Density, formation energy and volume per atom of crystals of space group Imm2

Below are density, formation energy and volume per atom for 16 crystals of space group Imm2. They come from calculations with PBE, carried out in VASP 6.6.1. The mean atomic mass is fixed by the formula and is not an output of the calculations.

```
crystal     mean atomic mass (u)  density (g/cm³)  formation energy (eV/atom)  volume per atom (Å³)
SiGe2                         58            4.217                       0.018                  22.8
Ga5AsP4                       55            4.251                      −0.403                  21.4
NaLi2Ag2F5                    35            4.508                      −2.017                  12.8
Al2InSb3                      89            4.600                      −0.149                  32.1
SiSn2                         89            4.807                       0.118                  30.6
In7Sb4P3                      99            5.141                      −0.125                  31.9
Na2Bi2S3O                     72            5.360                      −0.792                  22.3
Zn2Cd3Te5                    111            5.498                      −0.452                  33.4
GePbC14                       28            5.661                       1.157                   8.2
Ga5Bi3P2                     104            6.198                      −0.085                  27.8
GaIn2N3                       57            6.497                      −0.057                  14.5
Hf2Al3C2N3                    50            8.000                      −0.890                  10.5
LuYGaN3                       63            8.095                      −1.096                  12.8
TiTaNbC3                      60            9.072                      −0.763                  10.9
HfMoN2                        76           11.393                      −0.940                  11.0
AuPd                         152           15.204                      −0.076                  16.6
```

Crystals with a larger volume per atom tend to have a higher mean atomic mass as well, though not in every case. The tendency does not hold for Ga5AsP4 and HfMoN2. Although Ga5AsP4 has the larger volume per atom, 21.4 Å³ compared with 11.0 Å³, its mean atomic mass of 55 u is lower than the 76 u of HfMoN2. The mean volume per atom is 9.9 Å³ for the 3 crystals that contain carbon and 22.3 Å³ for the rest. The largest volume per atom in the table belongs to Zn2Cd3Te5 (33.4 Å³), the smallest to GePbC14 (8.2 Å³).